This table gives calculated volume per atom and density for 14 elemental crystals. The calculations used PBE0 and were run in VASP 6.6.1.

\begin{tabular}{lrr}
\hline
crystal & volume per atom (Å³) & density (g/cm³) \\
\hline
Au (Pm-3m) & 20.5 & 15.9 \\
Hf (hcp) & 22.2 & 13.4 \\
Pd (fcc) & 14.7 & 12.0 \\
Ag (fcc) & 18.0 & 9.9 \\
Cu (hcp) & 12.1 & 8.7 \\
Sb (fcc) & 26.1 & 7.7 \\
C (diamond) & 5.6 & 3.6 \\
Si (P-1) & 14.3 & 3.3 \\
Al (C2/m) & 16.3 & 2.7 \\
B (Pm-3m) & 6.6 & 2.7 \\
Si (P6\_3/mmc) & 20.1 & 2.3 \\
Si (diamond) & 20.4 & 2.3 \\
C (R-3m) & 10.1 & 2.0 \\
Na (hcp) & 37.8 & 1.0 \\
\hline
\end{tabular}

In this set, the volume per atom and the density seem to vary independently of each other. Density is the mean atomic mass divided by the volume per atom. With mass in u and volume in Å³, multiply by 1.6605 to get g/cm³. The mean density is 2.6 g/cm³ among the 3 crystals that contain silicon and 7.2 g/cm³ among the others.